Using the unnamed code, the mean nearest-neighbour distance, work function and band gap were calculated at the PBEsol level for 10 films that contain oxygen, and the values are summarised in the following table.

```json
[
  {"crystal": "Rh2WO6(001)", "crystal structure": "P4_2/mnm", "film": "13.5 Å", "mean nearest-neighbour distance (Å)": 1.9221, "work function (eV)": 4.4, "band gap (eV)": 0.00},
  {"crystal": "ZrO(10-11)", "crystal structure": "P-62m", "film": "5.2 Å", "mean nearest-neighbour distance (Å)": 2.0914, "work function (eV)": 3.2, "band gap (eV)": 0.00},
  {"crystal": "Zr3O2(10-11)", "crystal structure": "R-3c", "film": "6.9 Å", "mean nearest-neighbour distance (Å)": 2.1507, "work function (eV)": 3.0, "band gap (eV)": 0.00},
  {"crystal": "NbRuO2(110)", "crystal structure": "–", "film": "8 Å, Ru at the surface", "mean nearest-neighbour distance (Å)": 2.0195, "work function (eV)": 4.9, "band gap (eV)": 0.00},
  {"crystal": "Ba2LuCu3O6(101)", "crystal structure": "P4/mmm", "film": "3.6 Å", "mean nearest-neighbour distance (Å)": 1.9870, "work function (eV)": 4.0, "band gap (eV)": 0.00},
  {"crystal": "EuO(110)", "crystal structure": "rock salt", "film": "5.3 Å", "mean nearest-neighbour distance (Å)": 2.4112, "work function (eV)": 2.3, "band gap (eV)": 0.00},
  {"crystal": "WO2(001)", "crystal structure": "rutile", "film": "6.7 Å", "mean nearest-neighbour distance (Å)": 1.9242, "work function (eV)": 4.1, "band gap (eV)": 0.00},
  {"crystal": "RuO3(11-20)", "crystal structure": "P6_322", "film": "9.4 Å", "mean nearest-neighbour distance (Å)": 1.8095, "work function (eV)": 6.6, "band gap (eV)": 0.00},
  {"crystal": "LiGaCo2O4(010)", "crystal structure": "C2/m", "film": "4.2 Å", "mean nearest-neighbour distance (Å)": 1.8146, "work function (eV)": 4.2, "band gap (eV)": 0.00},
  {"crystal": "ZnCdO2(010)", "crystal structure": "Pmn2_1", "film": "12.2 Å", "mean nearest-neighbour distance (Å)": 1.9729, "work function (eV)": 5.6, "band gap (eV)": 0.00}
]
```

EuO(110) shows the largest mean nearest-neighbour distance (2.4112 Å) and RuO3(11-20) the smallest (1.8095 Å). Crystals with a larger mean nearest-neighbour distance generally have a smaller work function. This tendency is not without exceptions. NbRuO2(110) has a larger mean nearest-neighbour distance than WO2(001) (2.0195 Å against 1.9242 Å), yet its work function is larger (4.9 eV against 4.1 eV).